Point defects in crystals that contain aluminium and their outward shift of the neighbours, maximum shift of a host atom and maximum gap near the Fermi level

The following table gives the outward shift of the neighbours, maximum shift of a host atom and maximum gap near the Fermi level for 6 point defects in crystals that contain aluminium. Every entry is the result of an r2SCAN calculation performed with the unnamed code.

```
crystal	crystal structure	defect	mean outward shift of neighbours (Å)	max. shift of a host atom (Å)	max. gap near the Fermi level (eV)
AlIn6Sb7	R3	Al-on-In antisite (site 2 of 2), cell of 42 atoms	-0.129	0.14	0.340
AlIn2AsP2	Cm	In-on-Al antisite, cell of 36 atoms	0.144	0.15	1.349
Mg2Al3GaO8	Cm	Al vacancy (4-fold site), cell of 55 atoms	0.290	0.31	4.686
Li3AlGa2O6	Cm	O vacancy (site 2 of 4), cell of 35 atoms	0.100	0.36	2.119
Sc2AlGaN4	I-4	Al vacancy, cell of 31 atoms	0.477	0.48	2.259
AlGaInSb3	Cm	Sb vacancy (next to 1 Al, 1 Ga and 2 In), cell of 35 atoms	-0.226	0.68	0.404
```

The outward shift of the neighbours ranges from -0.226 Å for the Sb vacancy in AlGaInSb3 to 0.477 Å for the Al vacancy in Sc2AlGaN4. On the whole, crystals with a larger outward shift of the neighbours also have a larger maximum gap near the Fermi level, although the rule is not without exceptions. Consider the Al-on-In antisite in AlIn6Sb7 and the Sb vacancy in AlGaInSb3. The outward shift of the neighbours is -0.129 Å for the Al-on-In antisite in AlIn6Sb7 and -0.226 Å for the Sb vacancy in AlGaInSb3, so the Al-on-In antisite in AlIn6Sb7 has the larger outward shift of the neighbours. Its maximum gap near the Fermi level, however, is smaller: 0.340 eV, as against 0.404 eV.